Crystals of space group Pmm2: density of states near the Fermi level, mean nearest-neighbour distance and maximum atomic spin moment

The following table contains the density of states near the Fermi level, mean nearest-neighbour distance and maximum atomic spin moment of 7 crystals of space group Pmm2. All values are calculated, using PBEsol in VASP 6.6.1.

| crystal | DOS within 0.2 eV of the Fermi level (states/eV per atom) | mean nearest-neighbour distance (Å) | max. spin moment of an atom (μB) |
|---|---|---|---|
| Co3Ni2Ru3 | 1.34 | 2.49 | 0.692 |
| BaFeTeS | 1.04 | 2.63 | 2.568 |
| Co6CuPd | 0.97 | 2.43 | 1.648 |
| Fe2NiPd | 0.90 | 2.52 | 2.690 |
| Co7Ni | 0.82 | 2.43 | 1.587 |
| MnCoCu5Pd | 0.62 | 2.52 | 3.255 |
| VMnPb2O6 | 0.21 | 1.97 | 3.272 |

A higher density of states near the Fermi level generally goes together with a smaller maximum atomic spin moment in this table. Comparing BaFeTeS with Co7Ni gives a counterexample. The density of states near the Fermi level is higher for BaFeTeS (1.04 states/eV per atom against 0.82 states/eV per atom), while the maximum atomic spin moment is larger (2.568 μB against 1.587 μB).

These results do not indicate whether every crystal listed can be prepared, and some are purely hypothetical.